Calculated data: mean nearest-neighbour distance, electron affinity and surface energy of 9 films with (001) faces that contain oxygen. Method: PBE. Program: VASP 6.6.1.

```
crystal       crystal structure    film  mean nearest-neighbour distance (Å)  electron affinity (eV)  surface energy (J/m²)
SiO2(001)              P4_2/mnm   4.0 Å                               1.6667                     5.1                  2.834
TaAlO4(001)                P2/c   7.4 Å                               1.8774                     3.6                  1.464
MgGeO3(001)                C2/c   7.7 Å                               1.7960                     4.7                  1.231
NiWO4(001)                 P2/c   9.9 Å                               1.8649                     6.0                  1.091
HfTiO4(001)              P2_1/c  10.4 Å                               1.9062                     3.9                  1.059
NaTaO3(001)                Pnma  11.1 Å                               2.0069                     3.3                  0.948
MgZnO2(001)            I4_1/amd   6.5 Å                               2.1228                     3.3                  0.713
CaO(001)              rock salt  19.4 Å                               2.3949                     1.1                  0.639
Ba2TiO4(001)             I4/mmm   6.7 Å                               2.2233                     1.4                  0.347
```

SiO2(001) has the highest surface energy in the table, 2.834 J/m². Ba2TiO4(001) has the lowest surface energy, 0.347 J/m². Mean nearest-neighbour distance and surface energy tend to move in opposite directions. Where the mean nearest-neighbour distance is larger, the surface energy is mostly lower. An example that breaks the trend is TaAlO4(001), whose mean nearest-neighbour distance of 1.8774 Å is larger than the 1.7960 Å of MgGeO3(001), but whose surface energy of 1.464 J/m² is higher than the 1.231 J/m² of MgGeO3(001).